## Crystals of space group P4/nmm that contain bismuth compared by lattice parameter c and density of states near the Fermi level

For 7 crystals of space group P4/nmm that contain bismuth, the table gives lattice parameter c and density of states near the Fermi level. The values come from r2SCAN calculations that I run in the unnamed plane-wave code.

```
crystal     c (Å)  DOS within 0.2 eV of the Fermi level (states/eV per atom)
YInPt2Bi  11.1207                                                        0.5
ThBiTe     9.2355                                                        0.5
ThBiSe     8.8400                                                        0.4
LiCdBi     7.2083                                                        0.3
LiMgBi     7.3667                                                        0.2
Lu2BiP     9.7886                                                        0.2
CaHgBiF    9.5736                                                        0.1
```

Between the density of states near the Fermi level and the lattice parameter c, this table shows no clear relation.